# Table of Fermi velocity and density of states near the Fermi level for crystals that contain gold

We calculated the Fermi velocity and density of states near the Fermi level of 6 crystals that contain gold with r2SCAN in the unnamed plane-wave code. The table reports the results. The calculations start from structures relaxed with another method, PBE. The mean atomic mass in the table comes from the chemical formula, not from the calculations.

```
crystal          mean Fermi velocity (×10⁵ m/s)  mean atomic mass (u)  DOS within 0.2 eV of the Fermi level (states/eV per atom)
AuSbO2 (R-3m)                              3.71                  87.7                                                       0.54
Ni2AgAu (C2/m)                             3.61                 105.6                                                       0.94
CoAu (P4/mmm)                              5.06                 128.0                                                       0.51
CuAu (P4/mmm)                             11.90                 130.3                                                       0.30
CuAuPtRu (Pmm2)                            3.44                 139.2                                                       0.83
CuAuSnBi (P3m1)                            8.25                 147.1                                                       0.42
```

At 11.90 ×10⁵ m/s, the Fermi velocity of CuAu is the highest in the table. At the other end stands CuAuPtRu, with 3.44 ×10⁵ m/s. The density of states near the Fermi level mostly falls as the Fermi velocity rises.

The tendency does not hold for Ni2AgAu and CuAuPtRu. Although the Fermi velocity is higher for Ni2AgAu, at 3.61 ×10⁵ m/s compared with 3.44 ×10⁵ m/s, its density of states near the Fermi level of 0.94 states/eV per atom is higher than the 0.83 states/eV per atom of CuAuPtRu. A mean Fermi velocity of 7.86 ×10⁵ m/s holds for the 3 crystals that contain copper. The rest have a mean of 4.13 ×10⁵ m/s.